**Table of calculated mean nearest-neighbour distance and formation energy: crystals of space group I-4m2**

Listed below are 10 crystals of space group I-4m2 together with their mean nearest-neighbour distance and formation energy. Each value comes from a calculation with AM05 in SIESTA.

```
crystal     mean nearest-neighbour distance (Å)  formation energy (eV/atom)
NbGaO4                                    1.973                       −2.35
Ga5Sb4As                                  2.620                       −0.17
NbInO4                                    2.010                       −2.26
Ag2PdPbO4                                 2.200                       −0.43
NbAlO4                                    1.937                       −2.83
Ga5AsN4                                   2.029                       −0.40
AlCuAg2                                   2.719                       −0.08
W4BS                                      2.228                        0.36
Zn2Cd3TeS4                                2.482                       −0.54
SnAs2Te2S2                                2.711                        0.08
```

In most cases, a larger mean nearest-neighbour distance goes together with a higher formation energy. Comparing Ga5Sb4As with W4BS shows an exception. The mean nearest-neighbour distance of Ga5Sb4As is larger (2.620 Å against 2.228 Å), while its formation energy is lower (−0.17 eV/atom against 0.36 eV/atom). The series NbAlO4 1.937 Å, NbGaO4 1.973 Å, NbInO4 2.010 Å differs only in one element, taken further down the same group each time. Along it, the mean nearest-neighbour distance increases steadily.